For 9 crystals that contain scandium I calculated the Debye temperature, shear modulus and mean nearest-neighbour distance with SevenNet-l3i5, using SevenNet, and the following table sets out the results.

```
crystal       structure  elastic Debye temperature (K)  shear modulus (GPa)  mean nearest-neighbour distance (Å)
Sc4InN5            Immm                            690                  116                                2.257
YScAlN3            P3m1                            640                   92                                2.211
ScAl3Ga4O12          R3                            664                   92                                1.919
ScZrTaO6         P4_2nm                            544                   88                                2.033
Sc2AlBiO6            R3                            498                   69                                2.023
ScTaO4             Pnc2                            462                   67                                1.963
Sc2GaInO6         P-3m1                            425                   42                                2.088
ScAl3        Cu3Au type                            441                   35                                2.911
ScTiRuBiO6           R3                            313                   31                                2.025
```

On the whole, crystals with a higher Debye temperature also have a higher shear modulus, though the rule is not strict. Not every pair fits. For ScAl3 and Sc2GaInO6 the Debye temperature is 441 K and 425 K, the shear modulus 35 GPa and 42 GPa, so ScAl3 has the lower shear modulus in spite of its higher Debye temperature. At one end of the range in Debye temperature stands Sc4InN5 with 690 K, at the other ScTiRuBiO6 with 313 K.